### Effective electron mass and band gap of crystals that contain silicon

Calculated values of the effective electron mass and band gap are reported for 6 crystals that contain silicon. SIESTA 5.4.2 was used throughout, with revPBE as the method. The crystal structures had been relaxed beforehand with PBE. Unlike the other columns, the mean atomic mass is determined by the composition alone and was not calculated.

```
crystal     structure  electron mass (mₑ)  band gap (eV)  mean atomic mass (u)
Si5Ge3          P-43m                0.33           0.61                    45
HfTiSi8C10         Cm                0.38           1.04                    29
TiSiO4         I4_1md                1.99           1.54                    23
Si7GeC8          P3m1                0.35           1.89                    23
Sc2SiGeO7          Cm                2.55           4.35                    28
Si2CO6           C222                0.63           6.09                    18
```

Of all entries, Si2CO6 shows the largest band gap (6.09 eV) and Si5Ge3 the smallest (0.61 eV). Crystals with a higher mean atomic mass tend to have a smaller band gap. This tendency does not hold for Sc2SiGeO7 and TiSiO4. Although Sc2SiGeO7 has the higher mean atomic mass of the two (28 u against 23 u), its band gap, 4.35 eV, is larger than that of TiSiO4, 1.54 eV. For the 3 crystals that contain oxygen, the band gap averages 3.99 eV, against 1.18 eV for all other entries. The band gaps obtained with revPBE are usually underestimated relative to measurement.